Crystals of space group P-43m that contain lead and their formation energy, density and mean nearest-neighbour distance

The numbers below are calculated, not measured. They give formation energy, density and mean nearest-neighbour distance for 6 crystals of space group P-43m that contain lead, from PBEsol runs in GPAW.

<table>
<tr><th>crystal</th><th>formation energy (eV/atom)</th><th>density (g/cm³)</th><th>mean nearest-neighbour distance (Å)</th></tr>
<tr><td>Li3GaPbTe4</td><td>-0.47</td><td>4.89</td><td>2.76</td></tr>
<tr><td>GeSn3Pb4</td><td>0.20</td><td>7.23</td><td>2.81</td></tr>
<tr><td>Ge4SnPb3</td><td>0.21</td><td>6.98</td><td>2.69</td></tr>
<tr><td>SiGe4Pb3</td><td>0.25</td><td>6.84</td><td>2.56</td></tr>
<tr><td>GePb7</td><td>0.30</td><td>8.26</td><td>2.85</td></tr>
<tr><td>Si3PbC4</td><td>0.30</td><td>5.90</td><td>1.96</td></tr>
</table>

Crystals with a larger mean nearest-neighbour distance mostly have a higher density as well. It's a tendency, not a rule. It doesn't hold for every pair. Li3GaPbTe4 has a mean nearest-neighbour distance of 2.76 Å and SiGe4Pb3 one of 2.56 Å. Still, the density of Li3GaPbTe4 (4.89 g/cm³) is lower than that of SiGe4Pb3 (6.84 g/cm³). For mean nearest-neighbour distance, GePb7 is at the top with 2.85 Å. Si3PbC4 is at the bottom with 1.96 Å.